Summary of computed transverse speed of sound, heat capacity at 300 K and mean nearest-neighbour distance for crystals that contain ruthenium

The table lists the transverse speed of sound, heat capacity at 300 K and mean nearest-neighbour distance of 14 crystals that contain ruthenium, calculated with PET-OMAD-S in UPET 0.3.1.

```
crystal	structure	transverse speed of sound (km/s)	isobaric heat capacity at 300 K (J/(K·mol of atoms))	mean nearest-neighbour distance (Å)
AgRu3	P4/mmm	3.1	24	2.64
PdRu3	Cu3Au type	3.7	24	2.68
NiRu2Mo	P-6m2	3.1	24	2.59
TiTaRuW	F-43m	2.4	24	2.71
LiIn2Ru	Heusler	2.3	24	2.78
AlCuRu	half-Heusler	1.6	23	2.43
Ti3Ru2Os	P-3m1	3.2	23	2.64
NbAlRu2	P4/mmm	3.5	23	2.64
AlRu	NiAs type	2.7	23	2.56
LaRu2Si2	I4/mmm	2.9	23	2.55
Al3CoNiRu	P4mm	3.7	22	2.49
HfNiRuSi2	I-4m2	3.0	22	2.43
ZrNiRuSi2	I-4m2	3.5	22	2.43
Al2Ru	I4/mmm	4.2	22	2.58
```

In most cases, a larger mean nearest-neighbour distance was accompanied by a higher heat capacity at 300 K. The trend was broken by Al2Ru and AlCuRu: although the mean nearest-neighbour distance was larger for Al2Ru (2.58 Å) than for AlCuRu (2.43 Å), the heat capacity at 300 K of Al2Ru was lower, at 22 J/(K·mol of atoms) against 23 J/(K·mol of atoms).